Effective electron mass, Young's modulus, refractive index and volume per atom for a set of crystals that contain boron

This table contains 11 crystals that contain boron and their effective electron mass, Young's modulus, refractive index and volume per atom, each calculated with PBEsol in the unnamed plane-wave code.

```
crystal,electron mass (mₑ),Young's modulus (GPa),long-wavelength refractive index,volume per atom (Å³)
AgBF4 (Cmcm),0.627,18.63,1.5,13.50
B6AsN5 (P31m),0.393,647.12,2.4,7.00
Al2GaB3N6 (P3m1),0.587,353.47,2.3,8.31
Ca2LiMg2B3N6 (Fmmm),0.378,109.17,2.2,11.18
AlB5As2P4 (Cm),0.305,260.38,3.2,13.55
B3As2N (Cmc2_1),0.361,390.99,3.1,10.52
B5SbAs3P (R3m),0.317,278.44,3.2,13.98
B4PN3 (P-43m),0.348,610.97,2.5,7.27
Ga2BP3 (Cmc2_1),0.303,177.84,3.3,16.75
B4AsP3 (Cm),0.343,351.33,3.1,12.02
Y2ScBN4 (Cm),1.103,60.83,2.5,15.45
```

B6AsN5 shows the highest Young's modulus, 647.12 GPa, while AgBF4 shows the lowest Young's modulus, 18.63 GPa. Crystals with a larger volume per atom tend to have a lower Young's modulus. B5SbAs3P and Ca2LiMg2B3N6 run against this tendency: B5SbAs3P has the larger volume per atom (13.98 Å³ against 11.18 Å³), yet its Young's modulus is higher (278.44 GPa against 109.17 GPa). Ga2BP3 and AgBF4 form a further exception: Ga2BP3 has the larger volume per atom (16.75 Å³ against 13.50 Å³), yet its Young's modulus is higher than that of AgBF4 (177.84 GPa against 18.63 GPa).